Below you will find 8 films with (100) faces, each with its work function, net spin moment per atom and density of states near the Fermi level as calculated in VASP 6.6.1 with optB86b-vdW. For the crystal structures, a relaxation with another method, PBEsol, was done first.

\begin{tabular}{lrrrrr}
\hline
crystal & crystal structure & film & work function (eV) & net moment per atom (μB) & DOS within 0.2 eV of the Fermi level (states/eV per atom) \\
\hline
HfMnAl2Ge2(100) & – & 8 Å, Hf at the surface & 3.70 & 0.370 & 0.5 \\
MgMnGe(100) & P4/nmm & 9.6 Å & 4.40 & 0.708 & 0.7 \\
TiVNiGe(100) & Pmn2\_1 & 8.4 Å & 4.62 & 0.091 & 1.0 \\
MnCrAl2Ge2(100) & – & 8 Å, Cr at the surface & 4.65 & 0.726 & 0.6 \\
MnAl2FeGe2(100) & – & 8 Å, Fe at the surface & 4.67 & 0.651 & 0.6 \\
MnAlGe(100) & – & 8 Å, Mn at the surface & 4.71 & 0.764 & 0.7 \\
Co4Pd3(100) & C2/m & 15.6 Å & 4.90 & 1.153 & 1.0 \\
Co3B(100) & Pnma & 7.6 Å & 4.92 & 0.869 & 1.0 \\
\hline
\end{tabular}

The work function is largest for Co3B(100) (4.92 eV) and smallest for HfMnAl2Ge2(100) (3.70 eV). The net spin moment per atom and the work function mostly move together in this table, with a larger net spin moment per atom usually meaning a larger work function. Compare HfMnAl2Ge2(100) with TiVNiGe(100): the net spin moment per atom is 0.370 μB for HfMnAl2Ge2(100) and 0.091 μB for TiVNiGe(100), so HfMnAl2Ge2(100) has the larger net spin moment per atom. Even so, its work function of 3.70 eV is smaller than the 4.62 eV of TiVNiGe(100). Averaged over the 5 crystals that contain manganese, the work function is 4.43 eV. For the remaining crystals the mean is 4.81 eV.